**Elastic constant C11, elastic constant C12, density and elastic constant C44 for a set of crystals that contain sodium**

Below are calculated values of elastic constant C11, elastic constant C12, density and elastic constant C44 for 17 crystals that contain sodium. The calculations used SevenNet-l3i5 in SevenNet.

| crystal | C11 (GPa) | C12 (GPa) | density (g/cm³) | C44 (GPa) |
|---|---|---|---|---|
| NaLi2Sb (Heusler) | 41 | 22.44 | 3.29 | 10.4 |
| Na2LiAsO4 (P-6m2) | 77 | 111.16 | 3.30 | 39.4 |
| NaYPb2O6 (P4/mmm) | 202 | 65.17 | 6.89 | 30.0 |
| NaAgO (P4/mmm) | 67 | 30.28 | 5.07 | 16.9 |
| NaEuZn2 (P4/mmm) | 28 | 16.29 | 5.02 | 14.0 |
| NaScPd6O8 (Pm-3) | 218 | 111.96 | 7.14 | 22.1 |
| K2Na3F5 (R-3m) | 59 | 21.26 | 2.59 | 24.5 |
| NaLaTi2O6 (P4/mmm) | 300 | 91.95 | 4.91 | 76.7 |
| Na2O (Pn-3m) | 22 | 31.22 | 1.58 | 8.2 |
| NaLi4F5 (I4/mmm) | 104 | 28.69 | 2.51 | 38.2 |
| Na2Ca6BiSbO12 (R-3) | 121 | 62.88 | 4.38 | 49.3 |
| NaCu3O2 (R-3m) | 57 | 60.51 | 4.53 | 4.8 |
| NaNb2CuO6 (R3) | 201 | 125.64 | 5.11 | 31.2 |
| Na4ZnTe2Cl2 (I4/mmm) | 55 | 24.40 | 3.22 | 7.0 |
| Na3AgO3 (P4_2/mnm) | 41 | 36.15 | 3.49 | 13.5 |
| NaNb2AgO6 (R3) | 170 | 87.37 | 5.38 | 18.9 |
| NaNdMgHg (F-43m) | 38 | 37.11 | 6.00 | 11.5 |

- The elastic constant C44 is highest for NaLaTi2O6, with 76.7 GPa. It is lowest for NaCu3O2, with 4.8 GPa.
- Where the elastic constant C11 is higher, the elastic constant C44 is mostly higher too.
- NaScPd6O8 and Na2LiAsO4 do not fit the tendency. The elastic constant C11 is 218 GPa for NaScPd6O8 and 77 GPa for Na2LiAsO4. The elastic constant C44 is 22.1 GPa for NaScPd6O8 and 39.4 GPa for Na2LiAsO4, so the elastic constant C44 of NaScPd6O8 is lower.